Using the unnamed code with PBEsol, we obtained the bulk moduli of 11 crystals that contain tungsten, listed below. The mean atomic mass is not a calculated result but follows directly from the formula.

| crystal | structure | bulk modulus (GPa) | mean atomic mass (u) |
|---|---|---|---|
| WIr | Pmma | 363 | 188.0 |
| WRe3 | I4/mmm | 367 | 185.6 |
| WRu3 | P6_3/mmc | 340 | 121.8 |
| WP | Pnma | 236 | 107.4 |
| WB | Cmcm | 360 | 97.3 |
| WCo3 | P6_3/mmc | 307 | 90.2 |
| WCo3 | Pm-3m | 305 | 90.2 |
| WP2 | Cmc2_1 | 202 | 81.9 |
| LaWN3 | P4mm | 142 | 73.0 |
| WO3 | Cmcm | 162 | 58.0 |
| CaWO4 | I4_1/a | 81 | 48.0 |

As a general tendency, the mean atomic mass is higher in crystals whose bulk modulus is higher. For WCo3 (P6_3/mmc) and WP the pattern is reversed: WCo3 (P6_3/mmc) leads in bulk modulus (307 GPa against 236 GPa), yet its mean atomic mass is lower (90.2 u against 107.4 u).